Computed values of the defect formation energy and density of states near the Fermi level are given for 11 point defects in crystals that contain carbon. We used PBEsol within VASP 6.6.1.

```
crystal    crystal structure                                                                      defect  defect formation energy (eV)  DOS within 0.4 eV of the Fermi level (states/eV per atom)
Hf3TiC4                 C2/m                                  Hf vacancy (site 2 of 2), cell of 31 atoms                          9.45                                                       0.28
Ta2Nb2C3                 R3m                                           Ta interstitial, cell of 29 atoms                          8.53                                                       0.39
Zr2Hf2CN2                R3m                                  Hf vacancy (6-fold site), cell of 27 atoms                          5.81                                                       0.46
TaNbC2                  R-3m                                            C interstitial, cell of 29 atoms                          4.99                                                       0.33
ZrHfCN                P4/mmm                                            B interstitial, cell of 33 atoms                          4.19                                                       0.25
Zr2Hf2C3N               R-3m                                            N interstitial, cell of 33 atoms                          2.31                                                       0.17
Zr2AlC              P6_3/mmc                                         Al-on-Zr antisite, cell of 32 atoms                          2.10                                                       0.41
Si4Ge4SnC                 Cm                                  Si vacancy (site 4 of 4), cell of 29 atoms                          1.55                                                       0.25
Si5C                    Imm2                                            C interstitial, cell of 31 atoms                          1.30                                                       0.13
Si4Ge3C                 Amm2                          Ge-on-Si antisite (next to 4 Ge), cell of 32 atoms                          0.20                                                       0.16
Si2GeC                  P3m1  Si-on-C antisite, +2% biaxial strain in the (0001) plane, cell of 36 atoms                         -1.46                                                       0.13
```

The defect formation energy reaches its maximum of 9.45 eV for the Hf vacancy in Hf3TiC4. Its minimum, -1.46 eV, belongs to the Si-on-C antisite in Si2GeC. We observe a positive trend between the defect formation energy and the density of states near the Fermi level. Exceptions may occur. The Hf vacancy in Hf3TiC4 and the Al-on-Zr antisite in Zr2AlC run against this trend. The Hf vacancy in Hf3TiC4 has the higher defect formation energy (9.45 eV against 2.10 eV). Yet its density of states near the Fermi level is lower (0.28 states/eV per atom against 0.41 states/eV per atom). The mean defect formation energy is 0.40 eV over the 4 crystals that contain silicon. It is 5.34 eV over the remaining crystals. All defects are neutral, and their energies are given for exchange of atoms with the pure elements.